# Lattice parameter a and density of crystals of space group P-6m2 that contain silver

Calculated values of lattice parameter a and density for 9 crystals of space group P-6m2 that contain silver are collected in the table. The calculations used LDA in CP2K 2026.2. Mean atomic masses are taken from the formula and are not results of the calculations.

| crystal | mean atomic mass (u) | a (Å) | density (g/cm³) |
|---|---|---|---|
| Al4Ag | 43.2 | 2.857 | 4.5 |
| AlAg | 67.4 | 2.865 | 7.0 |
| Al5CuAg4 | 63.0 | 2.879 | 6.9 |
| In4Ag | 113.4 | 3.249 | 8.2 |
| AgSn4 | 116.5 | 3.265 | 8.1 |
| Cu2AgSn | 88.4 | 4.047 | 8.7 |
| InAgSn2 | 115.0 | 4.371 | 7.7 |
| InAgSb2 | 116.6 | 4.376 | 7.6 |
| InAgBi2 | 160.2 | 4.544 | 9.8 |

At the top of the range, InAgBi2 reaches a lattice parameter a of 4.544 Å. At the bottom stands Al4Ag with 2.857 Å. In most cases, the lattice parameter a is larger where the mean atomic mass is higher. Against the trend, the lattice parameter a of AlAg (2.865 Å) is smaller than that of Al5CuAg4 (2.879 Å), even though the mean atomic mass of AlAg is higher, 67.4 u against 63.0 u. AgSn4 and InAgSn2 have nearly the same mean atomic mass, 116.5 u and 115.0 u, yet clearly different values of lattice parameter a: 3.265 Å and 4.371 Å.